For 12 point defects in crystals that contain hafnium I calculated density of states near the Fermi level, change in volume per atom and distance to the site's neighbours with PBEsol. The runs were done in VASP 6.6.1, and the results are in the table.

| crystal | crystal structure | defect | DOS within 0.4 eV of the Fermi level (states/eV per atom) | change in volume (%) | mean distance to neighbours (Å) |
|---|---|---|---|---|---|
| HfWO4 | Cmmm | V-doped, cell of 24 atoms | 0.7 | -1.347 | 2.01 |
| HfTaC2 | Cm | 16.7% N | 0.3 | -0.731 | 2.26 |
| HfNbWC3 | P3m1 | 16.7% N | 0.3 | -0.390 | 2.26 |
| HfTaNb2N4 | P3m1 | O-doped, cell of 32 atoms | 0.2 | 0.167 | 2.24 |
| Hf2Ti3CN4 | I4mm | 25% Zr | 0.4 | 0.486 | 2.22 |
| Zr3Hf5N8 | P2/m | 6.25% C | 0.3 | 0.521 | 2.25 |
| ZrHfSi2 | Amm2 | Ga-doped, cell of 24 atoms | 0.3 | 0.653 | 2.71 |
| Hf3TiAl2C2 | P3m1 | Zr-doped, cell of 32 atoms | 0.3 | 1.292 | 2.26 |
| Hf3Ti4TaSi8 | Pm | 12.5% Al | 0.4 | 1.518 | 2.64 |
| HfTaN2 | P-6m2 | P-doped, cell of 36 atoms | 0.3 | 2.882 | 2.37 |
| Hf4TaC5 | I4/m | 20% Cl | 0.4 | 8.407 | 2.49 |
| HfTi6N7 | I4/mmm | 14.3% S | 0.4 | 10.927 | 2.57 |

The change in volume per atom of HfTi6N7 with 14.3% S is the largest in the set (10.927 %), and that of V-doped HfWO4 is the smallest (-1.347 %). As a rule, distance to the site's neighbours and change in volume per atom go up together here: a larger distance to the site's neighbours mostly comes with a larger change in volume per atom. The tendency breaks for HfTaC2 with 16.7% N and Hf2Ti3CN4 with 25% Zr. Although the distance to the site's neighbours of HfTaC2 with 16.7% N (2.26 Å) is larger than that of Hf2Ti3CN4 with 25% Zr (2.22 Å), the change in volume per atom of HfTaC2 with 16.7% N (-0.731 %) is smaller than that of Hf2Ti3CN4 with 25% Zr (0.486 %).